This covers 9 films that contain tellurium. For each one the table gives minimum direct gap, ionisation energy and electron affinity, calculated with HSE06 in VASP. I didn't relax the structures with the method used here. They had been relaxed with PBE beforehand.

| crystal | crystal structure | film | minimum direct gap (eV) | ionisation energy (eV) | electron affinity (eV) |
|---|---|---|---|---|---|
| Sc2GeTe3Se(100) | Imm2 | 8.7 Å | 1.097 | 4.957 | 3.87 |
| Na2Au2TeSe(010) | Amm2 | 9.3 Å | 2.930 | 5.766 | 2.91 |
| Pb5Te2Se3(100) | C2/m | 12.9 Å | 1.122 | 5.038 | 3.93 |
| BaCd2TeC(11-20) | P3m1 | 8.8 Å | 1.200 | 4.191 | 2.99 |
| Sn3Te2Se(11-20) | P-3m1 | 4.5 Å | 1.587 | 5.053 | 3.58 |
| Ge2Sb2Te5(010) | Cm | 12.2 Å | 0.822 | 4.839 | 4.07 |
| SnPb2Te2Se(10-10) | P-3m1 | 7.8 Å | 1.206 | 5.082 | 3.97 |
| ZnBe3Te2S2(11-20) | R3m | 5.8 Å | 2.399 | 6.177 | 3.78 |
| ZnTe(110) | zinc blende | 4.4 Å | 3.206 | 5.939 | 2.76 |

The minimum direct gap ranges from 0.822 eV for Ge2Sb2Te5(010) to 3.206 eV for ZnTe(110). If you sort by minimum direct gap, the ionisation energy mostly rises along with it. A larger minimum direct gap tends to mean a higher ionisation energy. The trend breaks for BaCd2TeC(11-20) and Sc2GeTe3Se(100). Their minimum direct gaps are 1.200 eV and 1.097 eV, their ionisation energies 4.191 eV and 4.957 eV. So BaCd2TeC(11-20) has the larger minimum direct gap but a lower ionisation energy.